# Table of effective hole mass, minimum direct gap and effective electron mass for crystals that contain germanium

For 15 crystals that contain germanium, the effective hole mass, minimum direct gap and effective electron mass were calculated with r2SCAN using VASP, and the results are given in the following table. Relaxation of the crystal structures had been carried out beforehand with r2SCAN+rVV10.

| crystal | structure | hole mass (mₑ) | minimum direct gap (eV) | electron mass (mₑ) |
|---|---|---|---|---|
| Ge3Sn5O8 | P4mm | 2.940 | 0.935 | 0.257 |
| Lu2Ge2O5 | P-3m1 | 1.552 | 1.012 | 0.382 |
| In2Ge2O5 | P-3m1 | 1.212 | 0.637 | 0.206 |
| Ge2OF2 | C2/m | 0.877 | 3.669 | 1.306 |
| GeSnS3 | P2_1/c | 0.700 | 1.900 | 1.072 |
| In2Ge2S5 | P-3m1 | 0.638 | 0.946 | 0.310 |
| Y2Ge2Te5 | P-3m1 | 0.591 | 1.032 | 0.714 |
| GeBi2Se4 | R3m | 0.481 | 0.399 | 0.518 |
| Sc4GeTe7 | P-3m1 | 0.408 | 1.216 | 0.667 |
| ScGeBiTe4 | R3m | 0.336 | 0.939 | 0.357 |
| GeSnSe2 | Pmn2_1 | 0.279 | 1.132 | 0.320 |
| GeBi3SbSe7 | P3m1 | 0.272 | 0.531 | 0.177 |
| Ge2Bi2Se5 | P-3m1 | 0.240 | 0.633 | 0.171 |
| Ge2Sb2Se5 | P-3m1 | 0.190 | 0.339 | 0.164 |
| GeSnSb4Te8 | C2/m | 0.083 | 0.403 | 0.097 |

A larger minimum direct gap was usually found in the crystals whose effective electron mass was larger. Compared with Ge3Sn5O8, GeBi2Se4 had a larger effective electron mass, 0.518 mₑ against 0.257 mₑ, and yet a smaller minimum direct gap, 0.399 eV against 0.935 eV, contrary to the tendency. The 3 crystals that contain antimony had a mean minimum direct gap of 0.424 eV, compared with 1.204 eV for the others. Of the crystals in the table, Ge2OF2 had the largest minimum direct gap, at 3.669 eV, and Ge2Sb2Se5 the smallest, at 0.339 eV.